# Volume per atom, density and formation energy of crystals that contain tellurium

The table lists volume per atom, density and formation energy for 17 crystals that contain tellurium, calculated with PBEsol in GPAW. The mean atomic mass is fixed by the formula and is not a result of the runs.

```
crystal,structure,volume per atom (Å³),mean atomic mass (u),density (g/cm³),formation energy (eV/atom)
Cs2HgTe2,Pbam,46.7,144.32,5.13,-0.759
Cs4SnTeS3,Imm2,40.0,97.13,4.03,-0.961
CaMgTe2,P3m1,38.0,79.90,3.49,-1.047
RbHfAgTe3,P2_1/m,31.2,125.77,6.69,-0.754
GeSnSb2Te5,P1,30.9,119.21,6.40,-0.105
Li2Sc2Te3Se,R3m,30.2,70.70,3.88,-0.984
YBiTeSe,R3m,29.3,126.11,7.15,-0.706
In3BiTe4Se2,Imm2,28.3,122.18,7.16,-0.166
Au2HgSiTe3S,Cm,27.6,129.68,7.80,-0.078
HgTe,NiAs type,27.5,164.09,9.90,-0.023
Zn2Cd2TeSe2S,P3m1,25.6,84.15,5.45,-0.537
Zn3PbTe4,Pm-3m,25.5,114.22,7.45,-0.115
GaAgTeSe,Pm,22.1,96.04,7.23,-0.191
Ga3Te2S,P-3m1,22.0,82.74,6.26,-0.292
VPt2Te2Se4,C2/m,21.8,112.47,8.56,-0.373
ReTeS,F-43m,20.9,115.29,9.16,-0.437
CrCoTe2,P-3m1,19.1,91.53,7.97,-0.026
```

On the whole, density runs against volume per atom: the larger the volume per atom, the lower the density, with exceptions. Au2HgSiTe3S and Ga3Te2S go against this: Au2HgSiTe3S has the larger volume per atom (27.6 Å³ against 22.0 Å³) but the higher density (7.80 g/cm³ against 6.26 g/cm³).

The mean atomic mass of Au2HgSiTe3S is 129.68 u, that of Ga3Te2S is 82.74 u. This outweighs the larger volume per atom of Au2HgSiTe3S, so Au2HgSiTe3S is the denser of the two. The same holds for YBiTeSe and Zn2Cd2TeSe2S, with 29.3 Å³ and 25.6 Å³ for volume per atom, and 7.15 g/cm³ and 5.45 g/cm³ for density. So YBiTeSe combines the larger volume per atom with the higher density. The higher density of YBiTeSe comes from heavier atoms (126.11 u on average, against 84.15 u for Zn2Cd2TeSe2S), which more than make up for its larger volume per atom. The volume per atom of Cs2HgTe2, 46.7 Å³, is the largest in the table. That of CrCoTe2, 19.1 Å³, is the smallest. Crystals that contain mercury (3 of them) average 33.9 Å³ in volume per atom. The others average 27.5 Å³.